For 7 crystals of space group I-42m that contain tellurium we calculated minimum optical phonon frequency, lattice parameter a and maximum zone-centre phonon frequency without LO shift with PBEsol, using the unnamed code, and collected the results in the table.

| crystal | min. optical phonon at Γ (cm⁻¹) | a (Å) | max. phonon at Γ, no LO shift (cm⁻¹) |
|---|---|---|---|
| MgAg2SnTe4 | 28.61 | 6.4036 | 246.27 |
| TiCu2HgTe4 | 33.73 | 6.0701 | 284.38 |
| Cu2HgSnTe4 | 36.17 | 6.2018 | 184.52 |
| CdCu2GeTe4 | 41.38 | 6.1280 | 220.33 |
| Zn2GaAgTe4 | 41.90 | 6.1677 | 205.14 |
| Cu3SbTe4 | 49.15 | 6.0265 | 187.02 |
| ZnCu2GeTe4 | 51.28 | 5.9903 | 220.76 |

Crystals with a larger lattice parameter a mostly have a lower minimum optical phonon frequency. The tendency does not hold for Zn2GaAgTe4 and TiCu2HgTe4. The lattice parameter a of Zn2GaAgTe4 is larger, at 6.1677 Å against 6.0701 Å, but its minimum optical phonon frequency is higher: 41.90 cm⁻¹ against 33.73 cm⁻¹. MgAg2SnTe4 tops the table in lattice parameter a with 6.4036 Å, while ZnCu2GeTe4 comes last with 5.9903 Å.